## The mean nearest-neighbour distance and longitudinal speed of sound of crystals of space group P3m1 from calculations

In this section we compare 10 crystals of space group P3m1. With Stillinger-Weber in LAMMPS, we calculate their mean nearest-neighbour distance and longitudinal speed of sound, which the table lists. The mean atomic mass does not come from the calculations. It follows directly from the chemical formula.

```
crystal       mean nearest-neighbour distance (Å)  longitudinal speed of sound (km/s)  mean atomic mass (u)
Hg3SeS2                                    2.5503                                3.41                   124
Cd3HgTe2S2                                 2.6004                                3.61                   107
Zn4Hg2Te3Se3                               2.5418                                3.68                   107
Cd8Te4SeS3                                 2.6114                                3.85                    99
Cd2Hg2SeS3                                 2.5405                                3.93                   100
Cd5Hg3SeS7                                 2.5329                                4.20                    92
Cd8TeSe4S3                                 2.5792                                4.24                    90
Zn2HgTeS2                                  2.4535                                4.57                    87
Zn6TeSe5                                   2.4685                                4.64                    76
ZnCd2SeS2                                  2.4821                                4.86                    72
```

Most crystals follow one pattern here: the higher the mean atomic mass, the lower the longitudinal speed of sound. The trend breaks for Cd2Hg2SeS3 and Cd8Te4SeS3. Although the mean atomic mass of Cd2Hg2SeS3 is higher (100 u, compared with 99 u for Cd8Te4SeS3), the longitudinal speed of sound of Cd2Hg2SeS3 is higher (3.93 km/s, compared with 3.85 km/s).